Volume per atom and density for a set of crystals that contain copper

The volume per atom and density of 15 crystals that contain copper were calculated with UPET 0.3.1 at the PET-MAD-S 1.6 level and are collected in the table.

```
crystal            volume per atom (Å³)  density (g/cm³)
ZnCuPd2Ir4B4 (P1)                 12.17           13.120
InCuAgIr (Pmmm)                   15.55           12.770
Al3Co2CuW2 (Pmmm)                 13.20            9.907
CdCu2 (P6_3/mmc)                  14.31            9.266
AlCu3 (Pmmn)                      12.03            7.510
GaCo2CuO4 (C2/m)                  10.04            6.518
LaCuSO (P4/nmm)                   16.75            6.208
Cu2PF (R-3m)                      12.43            5.915
CuBiS2 (R3m)                      23.68            5.902
Cu3SbSe4 (R3m)                    22.60            5.770
CuSbTe2 (R3m)                     31.92            5.729
CuAg2AsSe4 (I-4)                  24.41            5.699
GaCuTeS (Pmm2)                    22.80            5.334
Cu2PBr (R3m)                      19.52            5.061
CsCuO2 (Cmcm)                     21.75            4.359
```

On the whole, the density is lower where the volume per atom is larger. The tendency does not hold for InCuAgIr against GaCo2CuO4: the volume per atom is larger for InCuAgIr (15.55 Å³ against 10.04 Å³), whereas its density is higher (12.770 g/cm³ against 6.518 g/cm³). Heavier atoms explain it: InCuAgIr averages 119.61 u per atom and GaCo2CuO4 only 39.39 u, so InCuAgIr is denser in spite of its larger volume per atom.